# Films that contain cadmium: band gap and electron affinity

We start with a table of 13 films that contain cadmium. Its columns show the band gap and electron affinity, each calculated with VASP at the PBE level. Note for beginners: the structures were not relaxed with the same method. That step was done beforehand with PBEsol.

| crystal | crystal structure | film | band gap (eV) | electron affinity (eV) |
|---|---|---|---|---|
| CdPbO2(010) | P2_1/m | 4.0 Å | 2.24 | 2.739 |
| ZnCd2SeS2(010) | Imm2 | 12.2 Å | 1.51 | 4.186 |
| CdGeP2(110) | I-42d | 8.1 Å | 0.87 | 4.435 |
| Cd5TeSeS3(11-20) | R3m | 6.4 Å | 1.60 | 3.998 |
| CdHg2S3(11-20) | P3m1 | 4.2 Å | 1.49 | 4.117 |
| CdTe(10-10) | P3_121 | 17.0 Å | 0.72 | 4.066 |
| ZnCdTe2(11-20) | – | 9 Å, Te at the surface | 1.64 | 3.591 |
| CdPbTeSe(11-20) | R3m | 8.5 Å | 0.90 | 3.858 |
| Mg2Zn2CdS5(11-20) | R3m | 3.9 Å | 2.61 | 3.503 |
| Cd2PI(11-20) | R3m | 4.3 Å | 2.26 | 3.392 |
| CdSiN2(11-20) | R3m | 4.7 Å | 0.55 | 4.580 |
| Na2CdCl4(010) | Pbam | 5.9 Å | 4.07 | 2.942 |
| Cd2TeS(11-20) | P3m1 | 8.7 Å | 1.61 | 3.932 |

Of the crystals in the table, CdSiN2(11-20) has the largest electron affinity, at 4.580 eV, and CdPbO2(010) has the smallest, at 2.739 eV. There is a tendency here: the larger the band gap, the smaller the electron affinity. It does not hold for every pair. Not every pair follows this. The electron affinity of ZnCd2SeS2(010) (4.186 eV) is larger than that of CdTe(10-10) (4.066 eV), even though ZnCd2SeS2(010) has a larger band gap, 1.51 eV against 0.72 eV.